## Table of densities of states near the Fermi level: crystals of two elements

The following 12 crystals of two elements were calculated with HSEsol in the unnamed plane-wave code, and the table reports their densities of states near the Fermi level. Structural relaxation was carried out beforehand with r2SCAN, and the resulting structures were used without further change. The mean atomic mass requires no calculation beyond the chemical formula of each crystal.

| crystal | structure | mean atomic mass (u) | DOS within 0.2 eV of the Fermi level (states/eV per atom) |
|---|---|---|---|
| WGe2 | I4/mmm | 110 | 0.119 |
| Cu3Sn | Pmmn | 77 | 0.216 |
| Ta2Ni3 | P4/nmm | 108 | 0.329 |
| NbGe2 | P6_222 | 79 | 0.334 |
| AuSn4 | Ccce | 134 | 0.379 |
| VRh3 | P6_3/mmc | 90 | 0.473 |
| VRh8 | I4/mmm | 97 | 0.729 |
| CoMo2 | I4/mcm | 84 | 0.760 |
| Ti3Sn | P6_3/mmc | 66 | 0.796 |
| Nb8In | I4/mmm | 95 | 0.809 |
| Pt3Ru2 | R-3m | 157 | 0.833 |
| Nb2Ni | I4/mcm | 82 | 0.869 |

Of all entries, Nb2Ni shows the highest density of states near the Fermi level (0.869 states/eV per atom). At the other end stands WGe2, with 0.119 states/eV per atom. Within this table, knowing the density of states near the Fermi level of a crystal gives little indication of its mean atomic mass.